# Point defects in crystals that contain oxygen: gap between filled and empty levels, maximum shift of a host atom and outward shift of the neighbours

Here we collect the gap between filled and empty levels, maximum shift of a host atom and outward shift of the neighbours of 6 point defects in crystals that contain oxygen. The values come from calculations with PBEsol, run in VASP.

```
crystal,crystal structure,defect,gap between filled and empty levels (eV),max. shift of a host atom (Å),mean outward shift of neighbours (Å)
NaLiNb2O6,R3,"Li-on-Nb antisite (site 1 of 2), cell of 40 atoms",0.0,0.40,0.099
SiGeO4,Cmmm,"Si-on-Ge antisite, −2.25% biaxial strain in the (001) plane, cell of 24 atoms",3.4,0.08,-0.064
Li2NbSbO6,R3,"Nb-on-Sb antisite, cell of 40 atoms",2.9,0.07,-0.009
Na2AlGaO4,C2/m,"Ga-on-Al antisite, cell of 32 atoms",3.7,0.06,0.059
MgZn4O5,Cm,"Zn vacancy (site 1 of 4), cell of 29 atoms",0.0,0.21,0.202
MgAlGaO4,Imma,"Ga vacancy, cell of 27 atoms",0.0,0.19,0.167
```

Crystals with a larger maximum shift of a host atom mostly have a smaller gap between filled and empty levels. The Si-on-Ge antisite in SiGeO4 and the Nb-on-Sb antisite in Li2NbSbO6 go against this trend. The Si-on-Ge antisite in SiGeO4 has the larger maximum shift of a host atom of the two, 0.08 Å against 0.07 Å. Yet its gap between filled and empty levels is larger: 3.4 eV against 2.9 eV.